Listed here are 11 cobalt-doped crystals together with their change in volume per atom, distance to the site's neighbours and substitution energy. The values come from PET-OMat-S calculations run in UPET.

```
crystal   crystal structure                                                                defect  change in volume (%)  mean distance to neighbours (Å)  substitution energy (eV)
AlRu              CsCl type                                            Co-doped, cell of 32 atoms                -0.780                             2.57                       0.1
AlCu                 P4/mmm   Co-doped, +1.5% biaxial strain in the (001) plane, cell of 32 atoms                -1.413                             2.72                      -1.1
NiTe              NiAs type  Co-doped, +0.5% biaxial strain in the (0001) plane, cell of 32 atoms                -0.022                             2.64                       0.2
CuSe2                  Pa-3                                            Co-doped, cell of 24 atoms                -1.688                             2.42                      -0.7
Fe3C                   Pnma                                            Co-doped, cell of 32 atoms                -0.127                             1.97                       0.0
Ni2Si                  Pnma                                            Co-doped, cell of 24 atoms                -0.167                             2.54                       0.1
CuPd              CsCl type                                            Co-doped, cell of 32 atoms                 0.014                             2.59                       0.6
IrRu5                   R32                                            Co-doped, cell of 24 atoms                -1.085                             2.66                       0.6
AlIn2Sb3              I-4m2                                            Co-doped, cell of 30 atoms                -1.339                             2.56                       1.7
InN                wurtzite                                            Co-doped, cell of 36 atoms                -1.573                             2.01                       1.9
Al4NiRu3              Im-3m                                            Co-doped, cell of 32 atoms                -0.065                             2.55                       0.5
```

The highest substitution energy in the table belongs to Co-doped InN, at 1.9 eV, and the lowest to Co-doped AlCu, at -1.1 eV. There is no clear connection between the substitution energy and the change in volume per atom of these crystals. Taking only the 3 crystals that contain copper, the substitution energy averages -0.4 eV. The remaining crystals average 0.6 eV.

All defects are taken as neutral. Their energies refer to atoms exchanged with the pure elements.